Density of states near the Fermi level and work function of films with (001) faces

Using VASP and r2SCAN, we calculated the density of states near the Fermi level and work function of 9 films with (001) faces, and the table that follows lists them for each crystal. Before these calculations, all structures were relaxed with a different method, PBEsol.

| crystal | crystal structure | film | DOS within 0.2 eV of the Fermi level (states/eV per atom) | work function (eV) |
|---|---|---|---|---|
| SbTe2I(001) | Pmma | 11.3 Å | 0.2 | 5.1 |
| Ti2VC3(001) | Immm | 18.0 Å | 0.3 | 3.5 |
| Al5Co(001) | P2/m | 19.4 Å | 0.5 | 4.1 |
| ZrTi4N5(001) | Immm | 7.6 Å | 0.5 | 2.9 |
| TaW2(001) | Fmmm | 20.3 Å | 0.5 | 4.9 |
| FeCo(001) | Cmme | 7.9 Å | 0.8 | 5.0 |
| Ta3Si2Ge4(001) | C222 | 6.7 Å | 0.9 | 4.3 |
| VNi2(001) | Immm | 18.8 Å | 1.0 | 5.0 |
| Fe(001) | fcc | 6.8 Å | 1.0 | 5.0 |

The density of states near the Fermi level and the work function do not appear to be related in any clear way for these crystals.